Lattice parameter a and formation energy of crystals of space group P-6c2 that contain oxygen

For 9 crystals of space group P-6c2 that contain oxygen we calculated the lattice parameter a and formation energy with PBE+U in VASP 6.6.1, and the results are gathered in the table below.

| crystal | a (Å) | formation energy (eV/atom) |
|---|---|---|
| EuSi4O9 | 6.464 | -3.26 |
| SrVSi3O9 | 6.574 | -3.14 |
| SrMnGe3O9 | 6.724 | -2.24 |
| EuTiGe3O9 | 6.757 | -2.60 |
| RbNiP3O9 | 6.776 | -2.51 |
| RbCoP3O9 | 6.812 | -2.51 |
| BaMnGe3O9 | 6.845 | -2.27 |
| KNiN3O9 | 7.099 | -1.04 |
| KMnAs3O9 | 7.114 | -1.84 |

Of all the crystals in the table, KMnAs3O9 has the largest lattice parameter a at 7.114 Å, while EuSi4O9 has the smallest at 6.464 Å. There is a general tendency for the lattice parameter a to be larger in crystals whose formation energy is higher, with some exceptions. SrMnGe3O9 and RbCoP3O9 break the pattern: SrMnGe3O9 has the higher formation energy of the two (-2.24 eV/atom versus -2.51 eV/atom), and still its lattice parameter a (6.724 Å) is smaller than that of RbCoP3O9 (6.812 Å).